## The densities of states near the Fermi level of crystals that contain sulfur

For 9 crystals that contain sulfur, the following table gives the densities of states near the Fermi level as calculated with r2SCAN in Quantum ESPRESSO 7.5. For the structures, we rely on a prior relaxation with PBEsol. The column for mean atomic mass comes from the formula alone and not from the calculations.

| crystal | mean atomic mass (u) | DOS within 0.2 eV of the Fermi level (states/eV per atom) |
|---|---|---|
| LaS (rock salt) | 85 | 0.46 |
| SrCd2S3 (Cmmm) | 68 | 0.08 |
| YS (rock salt) | 60 | 0.42 |
| ZrMoS5 (I4mm) | 50 | 0.48 |
| NiS (NiAs type) | 45 | 0.59 |
| TiNbS4 (Cmmm) | 45 | 0.47 |
| TiNbS4 (R-3m) | 45 | 0.55 |
| ScS (rock salt) | 39 | 0.48 |
| CaTi2S4 (P2/m) | 38 | 0.59 |

The series ScS 0.48 states/eV per atom, YS 0.42 states/eV per atom, LaS 0.46 states/eV per atom replaces one element by the next one down its group, but the density of states near the Fermi level does not change in one direction throughout. The table shows a general tendency for the density of states near the Fermi level to decrease as the mean atomic mass increases, although not in every case. Compared with ScS, NiS has a higher mean atomic mass, 45 u against 39 u, but a density of states near the Fermi level that is higher, 0.59 states/eV per atom against 0.48 states/eV per atom.